**Comparing crystals that contain selenium by mean nearest-neighbour distance, formation energy and effective electron mass**

The table below lists the mean nearest-neighbour distance, formation energy and effective electron mass of 11 crystals that contain selenium, all calculated with HSE06 in VASP.

```
crystal       structure  mean nearest-neighbour distance (Å)  formation energy (eV/atom)  electron mass (mₑ)
Ba2HfSe2S2       I4/mmm                               2.7495                     -2.1114               0.269
Ca3SnSe4          Pm-3m                               2.9840                     -1.7589               0.072
CaMg2Se3          P-3m1                               2.7791                     -1.6516               0.357
Mg2AlCuSe4        I-42m                               2.4490                     -1.1080               0.183
Mn3BeSe4          P-43m                               2.3863                     -0.9729               1.680
AlAgSeS      I2_12_12_1                               2.3777                     -0.8286               0.205
ZnIn2Se2S2         Cmm2                               2.4333                     -0.7359               0.180
Be4Te3Se          P-4m2                               2.3713                     -0.5788               0.353
CdCuAgSiSe4         I-4                               2.4037                     -0.5016               0.137
Sn4TeSeS6           R3m                               2.6097                     -0.3500               0.382
AlAu2BSe4           I-4                               2.2508                     -0.2979               0.117
```

Look down the table and a trend appears: crystals whose formation energy is higher usually have a mean nearest-neighbour distance that is smaller. Not every crystal fits. Sn4TeSeS6 has a formation energy of -0.3500 eV/atom and Mn3BeSe4 one of -0.9729 eV/atom, so the formation energy of Sn4TeSeS6 is higher. Yet the mean nearest-neighbour distance of Sn4TeSeS6 is larger: 2.6097 Å against 2.3863 Å.

Keep in mind that some of these crystals exist only on paper, and calculations like these cannot show whether all of them can be made.